### Computed values of mean nearest-neighbour distance, transverse speed of sound and density for crystals of space group C2/m that contain cobalt

Calculations with MACE-MPA-0 in MACE 0.3.16 were carried out for 10 crystals of space group C2/m that contain cobalt. The table gives the resulting mean nearest-neighbour distance, transverse speed of sound and density.

| crystal | mean nearest-neighbour distance (Å) | transverse speed of sound (km/s) | density (g/cm³) |
|---|---|---|---|
| Co3Bi2P2 | 2.340 | 1.78 | 9.23 |
| InCo2 | 2.526 | 2.01 | 9.04 |
| Fe2Co5 | 2.461 | 2.51 | 8.50 |
| FeCo3 | 2.482 | 2.57 | 8.61 |
| Co3Pt2Si10 | 2.324 | 2.66 | 6.57 |
| CoCu2 | 2.452 | 2.71 | 8.80 |
| CoRuSi4 | 2.328 | 2.92 | 5.44 |
| Nb3AlCo8 | 2.482 | 3.08 | 8.64 |
| Co3Pd2Si10 | 2.321 | 3.10 | 5.23 |
| Co3Ni2Si10 | 2.318 | 3.74 | 4.86 |

Co3Ni2Si10 shows the highest transverse speed of sound, 3.74 km/s, whereas Co3Bi2P2 shows the lowest, 1.78 km/s. Crystals with a higher transverse speed of sound tend to have a lower density. The tendency does not hold for CoCu2 and Fe2Co5. Although the transverse speed of sound of CoCu2 is higher (2.71 km/s, compared with 2.51 km/s), its density of 8.80 g/cm³ is higher than the 8.50 g/cm³ of Fe2Co5. Likewise, Nb3AlCo8 does not follow the tendency when set beside Co3Pt2Si10. Its transverse speed of sound is higher (3.08 km/s against 2.66 km/s for Co3Pt2Si10), and yet its density (8.64 g/cm³) is higher than that of Co3Pt2Si10 (6.57 g/cm³). Although the transverse speed of sound is almost identical for Nb3AlCo8 and Co3Pd2Si10, at 3.08 km/s and 3.10 km/s, their density differs markedly: 8.64 g/cm³ against 5.23 g/cm³. The transverse speed of sound decreases monotonically in the series Co3Ni2Si10 3.74 km/s, Co3Pd2Si10 3.10 km/s, Co3Pt2Si10 2.66 km/s, in which one element descends through its group.